Numerical experiment: maximum atomic spin moment and density of states near the Fermi level of point defects in crystals that contain vanadium

The following table gives the maximum atomic spin moment and density of states near the Fermi level of 7 point defects in crystals that contain vanadium. The values are results of LDA calculations carried out in CP2K 2026.2. Before these calculations, all structures were relaxed with PBEsol.

\begin{tabular}{lrrrr}
\hline
crystal & crystal structure & defect & max. spin moment of an atom (μB) & DOS within 0.4 eV of the Fermi level (states/eV per atom) \\
\hline
V2PC & P6\_3/mmc & 6.25\% Cr & 0.0 & 0.505 \\
Mg4VN4 & P-43m & 25\% C & 0.0 & 0.013 \\
VCo4Ni3Si4 & Pm & 25\% Cu & 0.2 & 0.765 \\
V2CO2 & – & Sc-doped, sheet, cell of 20 atoms & 0.5 & 0.566 \\
VAl3 & I4/mmm & 11.1\% Cr & 1.0 & 0.322 \\
VSbO4 & I-4m2 & O vacancy (next to 1 Sb and 2 V), cell of 23 atoms & 1.4 & 0.380 \\
VGe3 & Pm-3n & Ge vacancy, cell of 31 atoms & 1.8 & 0.694 \\
\hline
\end{tabular}

No clear relation between the density of states near the Fermi level and the maximum atomic spin moment appears in this table.